Calculations with PBEsol in CP2K give the band gaps of the 14 crystals of space group P2/m that contain silicon shown in the table. Structural relaxation preceded the calculations and was done with r2SCAN. The mean atomic mass is not a calculated result but follows from the chemical formula.

| crystal | mean atomic mass (u) | band gap (eV) |
|---|---|---|
| Si3GeO8 | 23.74 | 3.9 |
| Si3SnO8 | 27.58 | 3.0 |
| HfSi3O8 | 32.56 | 1.8 |
| Zr2SiGeO8 | 34.26 | 1.4 |
| SiSn3O8 | 42.68 | 1.3 |
| TiSi3O8 | 21.68 | 1.1 |
| HfCd4SiO8 | 56.01 | 1.0 |
| Cd4SiGeO8 | 48.45 | 0.7 |
| Cd4SiSnO8 | 51.74 | 0.5 |
| NiIrRu2Si8 | 56.48 | 0.0 |
| Si5C | 25.41 | 0.0 |
| W2Si3Ge | 87.43 | 0.0 |
| NiPd2IrSi8 | 57.37 | 0.0 |
| NiPdIrRuSi8 | 56.92 | 0.0 |

Averaged over the 9 crystals that contain oxygen, the band gap is 1.6 eV, compared with 0.0 eV for the rest. Crystals with a higher mean atomic mass generally have a smaller band gap. The tendency does not hold for HfCd4SiO8 and Si5C: the mean atomic mass of HfCd4SiO8 is higher (56.01 u against 25.41 u), while its band gap is larger (1.0 eV against 0.0 eV).